Crystals of space group P-3m1 that contain oxygen: density and volume per atom

The table below lists the density and volume per atom of 17 crystals of space group P-3m1 that contain oxygen, which we calculate with PBE in VASP. The formula fixes the mean atomic mass, so this column does not depend on the calculations.

<table>
<tr><th>crystal</th><th>mean atomic mass (u)</th><th>density (g/cm³)</th><th>volume per atom (Å³)</th></tr>
<tr><td>LiAl2O3</td><td>18.15</td><td>2.1</td><td>14.17</td></tr>
<tr><td>Li2NbO6</td><td>22.53</td><td>2.8</td><td>13.50</td></tr>
<tr><td>Be2SeO2</td><td>25.80</td><td>2.9</td><td>14.58</td></tr>
<tr><td>GaO5</td><td>24.95</td><td>4.1</td><td>10.17</td></tr>
<tr><td>Zn2O5</td><td>30.11</td><td>4.3</td><td>11.76</td></tr>
<tr><td>Mg2GaO3</td><td>27.72</td><td>4.4</td><td>10.46</td></tr>
<tr><td>Mg2Zn3O</td><td>43.46</td><td>4.9</td><td>14.71</td></tr>
<tr><td>Sr2ZrO3</td><td>52.41</td><td>5.9</td><td>14.72</td></tr>
<tr><td>Sc2GaBiO2</td><td>66.77</td><td>5.9</td><td>18.72</td></tr>
<tr><td>Ga3O2</td><td>48.23</td><td>5.9</td><td>13.48</td></tr>
<tr><td>Be2Cd2O</td><td>51.77</td><td>6.0</td><td>14.35</td></tr>
<tr><td>La2O</td><td>97.94</td><td>6.1</td><td>26.59</td></tr>
<tr><td>MgCd2O3</td><td>49.52</td><td>6.6</td><td>12.47</td></tr>
<tr><td>La3LuO2</td><td>103.95</td><td>7.3</td><td>23.67</td></tr>
<tr><td>Eu2O3</td><td>70.38</td><td>7.9</td><td>14.74</td></tr>
<tr><td>MgTl2O2</td><td>93.01</td><td>8.1</td><td>19.01</td></tr>
<tr><td>Ir3O2</td><td>121.73</td><td>15.3</td><td>13.21</td></tr>
</table>

The density ranges from 2.1 g/cm³ for LiAl2O3 to 15.3 g/cm³ for Ir3O2. Where the density is higher, the mean atomic mass is mostly higher too. The tendency does not hold for MgCd2O3 and Sc2GaBiO2. With 6.6 g/cm³ against 5.9 g/cm³, MgCd2O3 has the higher density, yet its mean atomic mass is lower: 49.52 u against 66.77 u. The lower density of Sc2GaBiO2 compared with MgCd2O3 comes entirely from volume. Each atom of Sc2GaBiO2 occupies 18.72 Å³, each atom of MgCd2O3 only 12.47 Å³, and this outweighs the heavier atoms of Sc2GaBiO2. Be2Cd2O and La2O have nearly the same density, 6.0 g/cm³ and 6.1 g/cm³, but their mean atomic mass differs clearly: 51.77 u against 97.94 u.

PBE usually gives volumes slightly larger than measured, and so densities slightly too low.